### Gap between filled and empty levels and distance to the site's neighbours of point defects in crystals that contain titanium

Listed below are 13 point defects in crystals that contain titanium with their gap between filled and empty levels and distance to the site's neighbours, as computed with PBEsol in the unnamed code.

| crystal | crystal structure | defect | gap between filled and empty levels (eV) | mean distance to neighbours (Å) |
|---|---|---|---|---|
| PbTiO3 | P4mm | As-doped, cell of 40 atoms | 0.21 | 1.9266 |
| MgHfTiO5 | Amm2 | V-doped, cell of 48 atoms | 0.43 | 1.9674 |
| SrTi2PbO6 | Pmm2 | Nb-doped, cell of 40 atoms | 0.00 | 1.9857 |
| Hf3TiO8 | P-43m | Sb-doped, cell of 48 atoms | 0.30 | 2.0240 |
| La2Ti2O7 | Cmc2_1 | Fe-doped, cell of 44 atoms | 0.51 | 1.9091 |
| Ti4Bi2O11 | C2/m | Cd-doped, cell of 51 atoms | 0.00 | 2.3275 |
| CaTiGeO5 | C2/c | P-doped, cell of 32 atoms | 0.53 | 2.1720 |
| HfTi3O8 | C222 | In-doped, cell of 36 atoms | 0.23 | 2.1479 |
| TiSi2O6 | C222 | Ta-doped, cell of 36 atoms | 0.79 | 1.8968 |
| ZrTiSe4 | – | Cl-doped, sheet, cell of 36 atoms | 0.00 | 2.6333 |
| ZrHf2TiO8 | P-42m | Ta-doped, cell of 48 atoms | 0.05 | 2.1528 |
| TiS2 | Fd-3m | 3.12% Se | 0.00 | 2.5376 |
| HfTiSe2S2 | – | 8.33% Br, sheet | 0.00 | 2.7334 |

V-doped MgHfTiO5 and Nb-doped SrTi2PbO6 differ little in distance to the site's neighbours, 1.9674 Å compared with 1.9857 Å, but considerably in gap between filled and empty levels, 0.43 eV compared with 0.00 eV. The table shows a tendency for the distance to the site's neighbours and the gap between filled and empty levels to vary in opposite directions. Although P-doped CaTiGeO5 has a larger distance to the site's neighbours than As-doped PbTiO3 (2.1720 Å and 1.9266 Å), its gap between filled and empty levels of 0.53 eV is larger than the 0.21 eV of As-doped PbTiO3. Ta-doped ZrHf2TiO8 and Nb-doped SrTi2PbO6 also run counter to the tendency. Although Ta-doped ZrHf2TiO8 has the larger distance to the site's neighbours, at 2.1528 Å compared with 1.9857 Å, its gap between filled and empty levels of 0.05 eV is larger than the 0.00 eV of Nb-doped SrTi2PbO6. Among the crystals, the 10 that contain oxygen average 0.30 eV in gap between filled and empty levels, against 0.00 eV for the remainder.